## Results for crystals with the zinc-blende structure: band gap, lattice parameter a and density

For 13 crystals with the zinc-blende structure, the table gives the band gap, lattice parameter a and density as calculated with PBE+D3(BJ) in Quantum ESPRESSO 7.5. The mean atomic mass is not a result of the calculations but follows directly from the formula.

| crystal | band gap (eV) | a (Å) | mean atomic mass (u) | density (g/cm³) |
|---|---|---|---|---|
| HgS | 0.00 | 5.9112 | 116.33 | 7.48 |
| InBi | 0.00 | 6.7255 | 161.90 | 7.07 |
| InN | 0.00 | 5.0183 | 64.41 | 6.77 |
| CdO | 0.00 | 5.1093 | 64.20 | 6.39 |
| CuI | 1.24 | 5.9661 | 95.22 | 5.96 |
| GeC | 1.67 | 4.5699 | 42.32 | 5.89 |
| InSb | 0.00 | 6.5273 | 118.29 | 5.65 |
| InAs | 0.00 | 6.0997 | 94.87 | 5.55 |
| CdSe | 0.54 | 6.1202 | 95.69 | 5.55 |
| BiI | 0.00 | 7.4258 | 167.94 | 5.45 |
| GaAs | 0.42 | 5.6780 | 72.32 | 5.25 |
| GaP | 1.60 | 5.4499 | 50.35 | 4.13 |
| MgTe | 2.53 | 6.4111 | 75.95 | 3.83 |

The mean atomic mass and the lattice parameter a mostly rise together: crystals with a higher mean atomic mass usually show a larger lattice parameter a. Compare HgS and MgTe: the first has the higher mean atomic mass, 116.33 u against 75.95 u, but its lattice parameter a is smaller, 5.9112 Å against 6.4111 Å. Likewise, InN has the higher mean atomic mass when compared with GaP (64.41 u against 50.35 u), but the lattice parameter a of InN, 5.0183 Å, is smaller than that of GaP, 5.4499 Å. No crystal here exceeds BiI in lattice parameter a, and none falls below GeC. For InAs 6.0997 Å, InSb 6.5273 Å, InBi 6.7255 Å, the lattice parameter a increases each time the changing element is replaced by the one below it in the group.